Computed electron affinity, minimum direct gap and surface energy for films with (010) faces

Using the unnamed code, r2SCAN calculations were carried out for 7 films with (010) faces. The table holds their calculated electron affinity, minimum direct gap and surface energy.

```
crystal,crystal structure,film,electron affinity (eV),minimum direct gap (eV),surface energy (J/m²)
Cd4PbS5(010),C2/m,7.8 Å,4.011,1.51,0.6
MgZn3O4(010),Cm,8.1 Å,3.788,2.18,1.3
ZrO2(010),P2_1/c,7.9 Å,1.258,2.55,2.6
SrSO3(010),P2_1/m,15.7 Å,1.466,4.52,0.7
HfO2(010),Pnma,6.6 Å,2.900,5.37,1.0
Ag2SiTe3(010),Cmc2_1,7.6 Å,4.043,1.32,0.2
Ba3P4(010),Fdd2,9.2 Å,1.977,0.81,0.5
```

Where the surface energy was higher, the minimum direct gap was usually larger too. MgZn3O4(010) and SrSO3(010) went against this tendency. MgZn3O4(010) had the higher surface energy (1.3 J/m² against 0.7 J/m²), yet its minimum direct gap (2.18 eV) was smaller than that of SrSO3(010) (4.52 eV). Likewise, ZrO2(010) showed the higher surface energy (2.6 J/m², compared with 1.0 J/m² for HfO2(010)), while its minimum direct gap was smaller (2.55 eV, compared with 5.37 eV). Of all entries, ZrO2(010) gave the highest surface energy (2.6 J/m²) and Ag2SiTe3(010) the lowest (0.2 J/m²).